Band gaps calculated for crystals that contain oxygen

For 7 crystals that contain oxygen, the band gaps were calculated with PBE using CP2K 2026.2 and are given below. Structural relaxation was done separately, with PBEsol, before these calculations. Only the chemical formula is needed for the mean atomic mass, so it is not a result of the calculations.

| crystal | mean atomic mass (u) | band gap (eV) |
|---|---|---|
| MgZrAl2O6 (Pmma) | 26.5 | 3.3 |
| Mg3ZnO4 (Pmm2) | 25.3 | 1.9 |
| TiNi4SiO8 (F-43m) | 31.3 | 1.2 |
| Co2O3 (Ia-3) | 33.2 | 0.3 |
| Nb3MoO8 (C222) | 41.9 | 0.0 |
| VO2 (P4_2/mnm) | 27.6 | 0.0 |
| Ca2NbBiO6 (P4/mmm) | 47.8 | 0.0 |

Crystals with a larger band gap mostly have a lower mean atomic mass. Co2O3 and VO2 run against this tendency. The band gap is 0.3 eV for Co2O3 and 0.0 eV for VO2, but the mean atomic mass of Co2O3, 33.2 u, is higher than that of VO2, 27.6 u. Band gaps calculated with PBE are usually smaller than measured ones.